The table lists surface energy and mean nearest-neighbour distance for 13 films that contain niobium. All values were calculated with PET-OMat-S in UPET 0.3.1.

\begin{tabular}{lrrrr}
\hline
crystal & crystal structure & film & surface energy (J/m²) & mean nearest-neighbour distance (Å) \\
\hline
Ti3NbN4(100) & I4/mmm & 10.7 Å & 0.979 & 2.097 \\
NbS(11-20) & WC type & 6.5 Å & 1.028 & 2.490 \\
TiNbSiGe(010) & Cm & 9.1 Å & 1.573 & 2.587 \\
NbNiGe2(100) & P4/nmm & 11.0 Å & 1.668 & 2.510 \\
TaNbRu2(100) & P2/m & 4.5 Å & 2.014 & 2.587 \\
TaNb3(110) & Fm-3m & 9.4 Å & 2.039 & 2.775 \\
Ta5Nb(100) & P2/m & 11.3 Å & 2.510 & 2.750 \\
NbN(110) & I4\_1md & 6.1 Å & 2.564 & 2.156 \\
Nb5W2(100) & I4/mmm & 4.8 Å & 2.614 & 2.673 \\
ScNbC2(11-20) & R-3m & 6.4 Å & 2.615 & 2.103 \\
TaNb3C4(11-20) & R-3m & 6.3 Å & 2.817 & 2.149 \\
NbVC2(11-20) & P-6m2 & 4.5 Å & 2.852 & 1.879 \\
Nb2WMo2(0001) & R-3m & 9.2 Å & 3.140 & 2.659 \\
\hline
\end{tabular}

No clear pattern links the surface energy to the mean nearest-neighbour distance in this set.